The values in the following table are the minimum direct gaps of 8 crystals that contain platinum. I obtained them from LDA calculations carried out in ABINIT. Before these calculations I relaxed the crystal structures with a different method, PBEsol. The column of mean atomic mass needs no calculation, since the formula fixes it.

<table>
<tr><th>crystal</th><th>structure</th><th>mean atomic mass (u)</th><th>minimum direct gap (eV)</th></tr>
<tr><td>Cs2PtCl6</td><td>Fm-3m</td><td>74.84</td><td>1.84</td></tr>
<tr><td>PtAs2</td><td>Pa-3</td><td>114.97</td><td>0.94</td></tr>
<tr><td>TiPtGe</td><td>half-Heusler</td><td>105.19</td><td>1.78</td></tr>
<tr><td>TiPtSn</td><td>half-Heusler</td><td>120.55</td><td>1.51</td></tr>
<tr><td>TiPtSi</td><td>half-Heusler</td><td>90.34</td><td>1.68</td></tr>
<tr><td>Cs2PtF6</td><td>Fm-3m</td><td>63.88</td><td>2.63</td></tr>
<tr><td>PtS</td><td>P4_2/mmc</td><td>113.57</td><td>0.48</td></tr>
<tr><td>Rb2PtC2</td><td>P-3m1</td><td>78.01</td><td>1.01</td></tr>
</table>

No crystal here exceeds the minimum direct gap of Cs2PtF6, which is 2.63 eV, and none falls below that of PtS, which is 0.48 eV. Where one crystal has a larger minimum direct gap than another, its mean atomic mass is usually lower. The mean atomic mass of TiPtGe is higher than that of Rb2PtC2 (105.19 u against 78.01 u), even though TiPtGe has the larger minimum direct gap (1.78 eV against 1.01 eV). The minimum direct gap changes direction along the series TiPtSi 1.68 eV, TiPtGe 1.78 eV, TiPtSn 1.51 eV, in which only one element moves down its group.